**Crystals of space group I-42d: density and band gap**

The table holds calculated density and band gap for 10 crystals of space group I-42d. All runs used PBE in the unnamed plane-wave code.

| crystal | density (g/cm³) | band gap (eV) |
|---|---|---|
| BeS2 | 2.6 | 0.0 |
| GaInN2 | 6.4 | 0.3 |
| CO2 | 3.1 | 7.7 |
| ZnSiP2 | 3.3 | 1.4 |
| GaCuSe2 | 5.3 | 0.0 |
| ZnGeP2 | 4.0 | 1.1 |
| PbO | 5.6 | 1.8 |
| ZnSnP2 | 4.4 | 0.7 |
| GeSe2 | 4.3 | 1.6 |
| Si3Ge | 3.1 | 0.6 |

Across this table, knowing the band gap says little about the density. The series ZnSiP2 1.4 eV, ZnGeP2 1.1 eV, ZnSnP2 0.7 eV varies a single element down its group. The band gap falls throughout.